## Table of Debye temperature and density for crystals of three elements

This table covers 11 crystals of three elements. Their Debye temperature and density were calculated with LDA using VASP.

```
crystal                elastic Debye temperature (K)  density (g/cm³)
HfPtSi (half-Heusler)                         309.23             12.3
TaNbN2 (P-6m2)                                686.32             11.9
YIn3N4 (Pm-3m)                                526.21              7.9
NaTlF4 (R-3m)                                 297.71              6.6
SiSnC2 (P-4m2)                                671.26              5.6
YAlO3 (R-3)                                   576.39              5.0
NaInF4 (R-3m)                                 377.68              4.9
NaYSe2 (R-3m)                                 284.71              4.7
B4AsN3 (P-43m)                               1249.30              4.4
Ca2AsI (R-3m)                                 260.01              4.1
Al2PN (P-4m2)                                 632.31              2.8
```

In this set the density is highest for HfPtSi (12.3 g/cm³) and lowest for Al2PN (2.8 g/cm³). Across these crystals, Debye temperatures and densities vary without evident connection.